# Calculated minimum direct gaps across crystals that contain barium

Calculations with r2SCAN in VASP supply the minimum direct gaps of 12 crystals that contain barium, which the following table sets side by side. We take the structures as relaxed with PBE and do not relax them again. The mean atomic mass does not come from the calculations. It follows directly from the chemical formula.

| crystal | mean atomic mass (u) | minimum direct gap (eV) |
|---|---|---|
| BaPbO3 (Imma) | 78.5 | 0.4 |
| BaSrIn4Bi4 (P-3m1) | 152.0 | 0.6 |
| Ba2ZnBi2 (Ibam) | 151.6 | 0.6 |
| Ba3BiN (P6_3/mmc) | 127.0 | 1.0 |
| BaSn2PbO6 (I-42m) | 67.8 | 1.9 |
| BaTiSO2 (Pm) | 49.9 | 2.1 |
| Ba3HfSn2O9 (Cmmm) | 64.8 | 2.7 |
| Ba2TaBiO6 (Fm-3m) | 76.1 | 3.1 |
| Ba2LaNbO6 (C2/m) | 60.2 | 3.6 |
| BaCaZr2O6 (P4mm) | 45.6 | 3.9 |
| Ba2SrZr3O9 (P-3m1) | 52.0 | 3.9 |
| BaCl2 (fluorite) | 69.4 | 6.1 |

Sort the crystals by minimum direct gap, and their mean atomic masses mostly run the other way. The trend does not hold for BaCl2 and BaTiSO2. The minimum direct gap of BaCl2 (6.1 eV) exceeds that of BaTiSO2 (2.1 eV), while the mean atomic mass of BaCl2 (69.4 u) is higher than the 49.9 u of BaTiSO2. No crystal here has a minimum direct gap above that of BaCl2, 6.1 eV, and none falls below that of BaPbO3, 0.4 eV.